**A table of density of states near the Fermi level, maximum atomic spin moment and mean nearest-neighbour distance for films with (110) faces**

The table lists the density of states near the Fermi level, maximum atomic spin moment and mean nearest-neighbour distance of 6 films with (110) faces, which I calculated with AM05 in SIESTA.

```
crystal          crystal structure                    film  DOS within 0.2 eV of the Fermi level (states/eV per atom)  max. spin moment of an atom (μB)  mean nearest-neighbour distance (Å)
Fe(110)                        bcc                   9.9 Å                                                      1.135                               2.5                               2.4025
MnCoNiPd(110)                 Pmm2                   4.3 Å                                                      1.126                               3.7                               2.4026
FeNi(110)                   P4/mmm                   7.0 Å                                                      1.085                               2.9                               2.4265
VFe(110)                 CsCl type                   8.0 Å                                                      1.025                               0.4                               2.3708
FeNi2SiGe2(110)                  –  8 Å, Fe at the surface                                                      0.632                               2.9                               2.3256
VNi2SiGe2(110)                   –   8 Å, V at the surface                                                      0.603                               1.7                               2.3381
```

At the top of the range in mean nearest-neighbour distance is FeNi(110) with 2.4265 Å, at the bottom FeNi2SiGe2(110) with 2.3256 Å. In general, where the mean nearest-neighbour distance is larger, the density of states near the Fermi level tends to be higher too. An exception to this tendency: FeNi(110) has a mean nearest-neighbour distance of 2.4265 Å, above the 2.4025 Å of Fe(110), but its density of states near the Fermi level (1.085 states/eV per atom) is lower than that of Fe(110) (1.135 states/eV per atom).